# Table of change in volume per atom and distance to the site's neighbours for point defects in crystals that contain gallium

Here you find 18 point defects in crystals that contain gallium with their change in volume per atom and distance to the site's neighbours, each calculated with PBE in GPAW 26.7.0.

```
crystal     crystal structure                                           defect  change in volume (%)  mean distance to neighbours (Å)
Ga7Te10                   R32                       Si-doped, cell of 34 atoms                 -0.20                           2.5971
GaInAs2                   R3m                       Hg-doped, cell of 28 atoms                 -0.15                           2.6371
Ti2AlGa                  Pmmm                                           25% Cd                  1.78                           2.8849
AlGa                     R-3m                       Si-doped, cell of 32 atoms                 -0.09                           2.9038
ZrGa2                    Cmmm                                         4.17% Zn                 -0.17                           2.9135
Ga2Se3                     Cc                       Ge-doped, cell of 30 atoms                  0.99                           2.5780
Ga3SbAs2                 P3m1                                          3.7% Pb                  1.62                           2.8040
Ga4BiSb3                P-4m2                        S-doped, cell of 32 atoms                 -0.94                           2.5718
Ti2GaAs3                P-6m2                       Be-doped, cell of 24 atoms                 -6.91                           2.5666
AlGaSbAs                 P3m1                       Cd-doped, cell of 36 atoms                  0.64                           2.7233
SrGa2                  P6/mmm                       La-doped, cell of 24 atoms                 -1.42                           3.4260
AlGa2InSb4               Pmm2                       Cd-doped, cell of 32 atoms                  0.78                           2.7898
GaInSb2                  P3m1                                           25% Sn                 -0.23                           2.8279
Al2Ga3As5                Imm2                       Zn-doped, cell of 30 atoms                 -0.29                           2.4728
GaCuSe2                 I-42d                       Mg-doped, cell of 32 atoms                  2.64                           2.5870
Ga2CdSe4                   C2  10% Si, +1.5% biaxial strain in the (110) plane                  0.33                           2.3779
Ga2SbAs                 P-4m2                       Pb-doped, cell of 32 atoms                  2.66                           2.8491
GaSb                 wurtzite                                         12.5% Te                  1.65                           2.7950
```

The change in volume per atom is largest for Pb-doped Ga2SbAs, at 2.66 %, and smallest for Be-doped Ti2GaAs3, at -6.91 %. Knowing the change in volume per atom of a crystal here tells you little about its distance to the site's neighbours.